# Calculated density and volume per atom of crystals that contain aluminium

The table below lists the density and volume per atom of 14 crystals that contain aluminium, all calculated with PET-OMat-S in UPET.

| crystal | density (g/cm³) | volume per atom (Å³) |
|---|---|---|
| Li2Al (Cmcm) | 1.39 | 16.3 |
| Al2GaP3 (P3m1) | 2.87 | 20.9 |
| Al4SbAs2P (P-42m) | 3.49 | 24.4 |
| Al3Ga2As2P3 (R3m) | 3.51 | 21.9 |
| Al7In (P4/mmm) | 3.52 | 17.9 |
| Al4Ga3As5P2 (Cm) | 3.92 | 22.8 |
| Al3Co (R-3m) | 4.04 | 14.4 |
| Sc3Al4GaN8 (R-3m) | 4.50 | 9.8 |
| Al3Ag (Pmmm) | 4.65 | 16.8 |
| TiNbAl2 (I4/mmm) | 4.90 | 16.5 |
| Al2InN3 (I4/mmm) | 5.72 | 10.2 |
| BaHfAl2O6 (R3) | 6.71 | 11.5 |
| MnAlNiRh (Pmmm) | 7.75 | 13.1 |
| Mn6AlAuC2 (P4/mmm) | 8.28 | 11.6 |

A larger volume per atom and a lower density tend to go together in these crystals, even if not every crystal fits the pattern. Al4Ga3As5P2 and Li2Al are an example that does not fit. Although the volume per atom of Al4Ga3As5P2 is larger (22.8 Å³, versus 16.3 Å³ for Li2Al), its density is higher (3.92 g/cm³, versus 1.39 g/cm³). Even with more volume per atom, Al4Ga3As5P2 ends up denser than Li2Al. Its atoms have a mean mass of 54 u, compared with 14 u for Li2Al. As density is the ratio of mean atomic mass to volume per atom, the larger mass of Al4Ga3As5P2 explains the result.